The table lists band gap and surface energy for 9 films with (11-20) faces. All values were calculated with WC in SIESTA.

| crystal | crystal structure | film | band gap (eV) | surface energy (J/m²) |
|---|---|---|---|---|
| Al2NiAg(11-20) | R-3m | 7.0 Å | 0.0 | 1.55 |
| NiRu(11-20) | R-3m | 7.9 Å | 0.0 | 3.13 |
| GaInBi2(11-20) | R-3m | 6.4 Å | 0.0 | 0.51 |
| Si3C(11-20) | R3m | 6.6 Å | 0.0 | 1.18 |
| MnBi(11-20) | NiAs type | 6.3 Å | 0.0 | 1.03 |
| Si2GeC(11-20) | P3m1 | 8.5 Å | 0.0 | 0.44 |
| K4NaCl5(11-20) | R-3m | 6.6 Å | 4.5 | 0.33 |
| Bi(11-20) | R-3m | 9.2 Å | 0.0 | 0.45 |
| AgInTe2(11-20) | R3m | 4.7 Å | 1.6 | 0.22 |

Crystals with a higher surface energy mostly have a smaller band gap. The trend is not strict. Not every crystal fits. K4NaCl5(11-20) has a higher surface energy than AgInTe2(11-20) (0.33 J/m² against 0.22 J/m²), but a larger band gap (4.5 eV against 1.6 eV). Of all the crystals here, NiRu(11-20) has the highest surface energy. Its value is 3.13 J/m². The lowest surface energy is that of AgInTe2(11-20), 0.22 J/m².